This table holds calculated densities of states near the Fermi level for 11 crystals of two elements. The method is PBE, the program CP2K 2026.2. The crystal structures come from an earlier relaxation with PBEsol. The mean atomic mass is not a calculated result but follows from the formula.

```
crystal               mean atomic mass (u)  DOS within 0.2 eV of the Fermi level (states/eV per atom)
NbC (P6_3/mmc)                          52                                                       0.23
LaPt2 (cubic Laves)                    176                                                       0.36
Ga2Pt (antifluorite)                   112                                                       0.38
TiAl3 (I4/mmm)                          32                                                       0.43
Hf3Ge2 (P4/mbm)                        136                                                       0.65
MoGe (P2_13)                            84                                                       0.72
Ni4W (I4/m)                             84                                                       0.91
Hf3Ta (Pmm2)                           179                                                       1.08
Ti5Nb (Pmm2)                            55                                                       1.20
Ta3Al (Pm-3n)                          142                                                       1.41
V3Au (Pm-3n)                            87                                                       1.76
```

The highest density of states near the Fermi level in the table belongs to V3Au, 1.76 states/eV per atom, the lowest to NbC, 0.23 states/eV per atom. Here the density of states near the Fermi level says little about the mean atomic mass.